Computed maximum atomic spin moment and formation energy of crystals that contain tantalum

The table lists the maximum atomic spin moment and formation energy of 7 crystals that contain tantalum, which we calculate with PBE in SIESTA. Unlike the other columns, the mean atomic mass depends only on the formula.

```
crystal	structure	max. spin moment of an atom (μB)	formation energy (eV/atom)	mean atomic mass (u)
Hf3TaFe8	P3m1	1.870	-0.2801	96.93
TaCo5IrMo	Amm2	0.627	-0.1880	95.47
Ta3CrN4	R-3m	2.322	-0.9782	81.36
TaFePb2O6	Fm-3m	4.058	-1.8273	74.72
TaMnN2	P-6m2	2.530	-0.7556	65.98
TaVO4	P2_1	1.812	-2.5992	49.31
TaNbV2O8	Pmmm	1.636	-2.5414	41.98
```

Crystals with a higher mean atomic mass mostly have a higher formation energy as well. An exception is Hf3TaFe8, whose mean atomic mass of 96.93 u is higher than that of TaCo5IrMo (95.47 u), while its formation energy, -0.2801 eV/atom, is lower than that of TaCo5IrMo, -0.1880 eV/atom.